# Data memo: ionisation energy, electron affinity and band gap of films with (110) faces

For each of 10 films with (110) faces, the ionisation energy, electron affinity and band gap were calculated with PBEsol using VASP and are given in the table below.

| crystal | crystal structure | film | ionisation energy (eV) | electron affinity (eV) | band gap (eV) |
|---|---|---|---|---|---|
| Rb4HCl3(110) | P4/mmm | 16.1 Å | 3.91 | 0.9 | 2.979 |
| SiGe(110) | zinc blende | 11.8 Å, H-capped | 4.43 | 3.6 | 0.878 |
| Ge(110) | diamond | 10.0 Å, H-capped | 4.34 | 3.7 | 0.645 |
| AlCuSe2(110) | I-42d | 7.9 Å | 5.38 | 4.0 | 1.340 |
| Sn(110) | diamond | 11.6 Å, H-capped | 4.45 | 4.1 | 0.301 |
| Pb2TeSe(110) | Pmc2_1 | 15.9 Å | 4.51 | 4.2 | 0.265 |
| HfSiO4(110) | F-43m | 5.8 Å | 5.36 | 4.4 | 0.925 |
| Cd2Ge2As3N(110) | – | 8 Å, N at the surface | 4.97 | 4.4 | 0.523 |
| SnS2(110) | I-42d | 12.2 Å | 6.48 | 5.0 | 1.505 |
| HfSnO4(110) | I4_1md | 7.2 Å | 7.78 | 5.5 | 2.299 |

Of all entries, HfSnO4(110) has the highest ionisation energy (7.78 eV). The lowest belongs to Rb4HCl3(110) (3.91 eV). As a rule, the ionisation energy is higher for the crystals whose electron affinity is larger. The tendency does not hold for Pb2TeSe(110) and AlCuSe2(110). Although Pb2TeSe(110) has the larger electron affinity, 4.2 eV against 4.0 eV, its ionisation energy of 4.51 eV is lower than the 5.38 eV of AlCuSe2(110). Averaged over the 3 crystals that contain tin, the ionisation energy is 6.24 eV. Over the remaining crystals it is 4.70 eV.